We used VASP 6.6.1 with DD-r2SCANH to calculate the minimum direct gaps of 11 crystals that contain oxygen, and the table summarizes what came out. Each structure was first relaxed with r2SCAN, and these calculations started from the result. The column of mean atomic masses is derived from the formulas, not from the calculations.

| crystal | mean atomic mass (u) | minimum direct gap (eV) |
|---|---|---|
| Nb2O5 (Pmmn) | 37.97 | 5.223 |
| Mg5CdO6 (P4/mmm) | 27.49 | 5.953 |
| Mg5ZnO6 (P4/mmm) | 23.57 | 7.101 |
| ZrGeO4 (I4_1/a) | 37.98 | 6.842 |
| ZrHfPb2O6 (P4/mmm) | 78.01 | 3.832 |
| HfTiPb2O6 (P4/mmm) | 73.68 | 2.969 |
| Rb2O (antifluorite) | 62.31 | 4.455 |
| Si3GeO8 (Cmmm) | 23.74 | 7.686 |
| Hf3TiO8 (P-43m) | 59.28 | 5.855 |
| SiO2 (C222_1) | 20.03 | 10.567 |
| Hf3GeO8 (Cmmm) | 61.34 | 3.387 |

The mean atomic mass tends to run against the minimum direct gap, being lower for most crystals whose minimum direct gap is larger. ZrGeO4 and Nb2O5 go against this tendency: with a minimum direct gap of 6.842 eV, ZrGeO4 exceeds Nb2O5 (5.223 eV) in this respect, yet its mean atomic mass, 37.98 u, is higher than that of Nb2O5, 37.97 u.

The largest minimum direct gap in the table belongs to SiO2, at 10.567 eV, while HfTiPb2O6 has the smallest, at 2.969 eV. For the 4 crystals that contain hafnium, the mean minimum direct gap comes to 4.011 eV, and for the rest it comes to 6.832 eV. Although the minimum direct gap is almost identical for Mg5CdO6 (5.953 eV) and Hf3TiO8 (5.855 eV), the mean atomic mass is 27.49 u for the former and 59.28 u for the latter.